**Sheets that contain tin: mean nearest-neighbour distance and band gap**

The table lists the mean nearest-neighbour distance and band gap of 12 sheets that contain tin, calculated with LDA in SIESTA.

```
crystal                       form  mean nearest-neighbour distance (Å)  band gap (eV)
HfSnO3                    2 layers                                2.080           2.29
CdSn5O6                   2 layers                                2.182           0.27
VSnSe2S2              single layer                                2.425           0.00
Ti2Sn2SeS7            single layer                                2.444           0.00
TiSn2S6               single layer                                2.487           0.41
Hf2SnS6               single layer                                2.496           0.88
HfSn2S6               single layer                                2.547           0.78
ZrSn2S6               single layer                                2.556           0.74
Sn4Se3S5              single layer                                2.610           0.90
SnBiSbS4     turned 180°, S over S                                2.763           0.49
SnSb2Te2Se2           single layer                                2.925           0.35
SnBiSbTe4             single layer                                3.059           0.72
```

Compared crystal by crystal, mean nearest-neighbour distance and band gap follow no recognizable pattern. At 3.059 Å, the mean nearest-neighbour distance of SnBiSbTe4 is the largest in the table. At 2.080 Å, that of HfSnO3 is the smallest.